Computed minimum optical phonon frequency, maximum zone-centre phonon frequency without LO shift and mean nearest-neighbour distance for crystals that contain barium

We calculate minimum optical phonon frequency, maximum zone-centre phonon frequency without LO shift and mean nearest-neighbour distance for 14 crystals that contain barium with MACE-MPA-0, running MACE 0.3.16, and list the results below.

```
crystal,min. optical phonon at Γ (cm⁻¹),"max. phonon at Γ, no LO shift (cm⁻¹)",mean nearest-neighbour distance (Å)
BaNbAl2O6 (R32),-287,767.84,1.98
Ba2Ge2SO5 (Pmm2),-233,710.38,2.07
Ba2VMoO6 (P4/mmm),-216,509.31,2.19
BaTeO4 (F-43m),-193,789.84,2.09
BaTiO3 (P4mm),-150,553.89,2.10
Ba2NbCoO6 (P4/mmm),-129,573.40,2.17
BaNi2BiAs (I4mm),-52,213.72,2.65
Ba3Sb (Fm-3m),-50,44.95,3.82
Ba2Mg (I4/mcm),-35,129.25,3.80
Ba3BiN (P6_3/mmc),18,321.05,2.96
Ba2NbPbO6 (Amm2),37,677.84,2.16
BaSrTa2O6 (Amm2),66,507.06,2.19
BaCaGe2O6 (P4/mmm),70,720.45,2.08
KBaFe4As4 (C2/m),77,276.62,2.53
```

We see a general tendency for a larger mean nearest-neighbour distance to go with a lower maximum zone-centre phonon frequency without LO shift. Not every pair follows the pattern. For BaTeO4 and Ba2Ge2SO5, the mean nearest-neighbour distances are 2.09 Å and 2.07 Å, so BaTeO4 has the larger mean nearest-neighbour distance, yet the maximum zone-centre phonon frequencies without LO shift are 789.84 cm⁻¹ and 710.38 cm⁻¹, and the maximum zone-centre phonon frequency without LO shift of BaTeO4 is the higher one. The mean nearest-neighbour distance spans from 1.98 Å for BaNbAl2O6 to 3.82 Å for Ba3Sb.

Reading the table: negative frequencies are imaginary ones, and they show that this form of the structure is not stable.